We calculated the electron affinity and ionisation energy of 13 films with (110) faces with HSE06 as implemented in VASP 6.6.1, and the values are collected in the table. Before the properties were calculated, each structure had been relaxed at the PBE level.

```
crystal,crystal structure,film,electron affinity (eV),ionisation energy (eV)
YScN2(110),P4/mmm,9.5 Å,2.581,3.719
ScAlN2(110),P4/mmm,4.3 Å,2.146,4.188
PbS(110),rock salt,12.7 Å,3.237,5.026
InAs(110),zinc blende,8.7 Å,3.895,5.292
AlSb(110),zinc blende,8.8 Å,3.929,5.306
SiGe(110),zinc blende,"4.0 Å, H-capped",2.565,5.469
CsI(110),CsCl type,9.9 Å,1.405,5.597
GaP(110),zinc blende,9.7 Å,4.092,5.778
CdTe(110),zinc blende,9.3 Å,3.702,5.824
SiC(110),zinc blende,"4.6 Å, H-capped",2.160,5.911
CdO(110),zinc blende,5.5 Å,4.487,6.429
LiBiI4(110),Imma,6.3 Å,3.901,6.931
NaBr(110),rock salt,8.5 Å,2.130,6.948
```

In this set of crystals, the ionisation energy varied without any apparent dependence on the electron affinity. The highest ionisation energy in the set belonged to NaBr(110), at 6.948 eV, while YScN2(110) had the lowest ionisation energy, at 3.719 eV.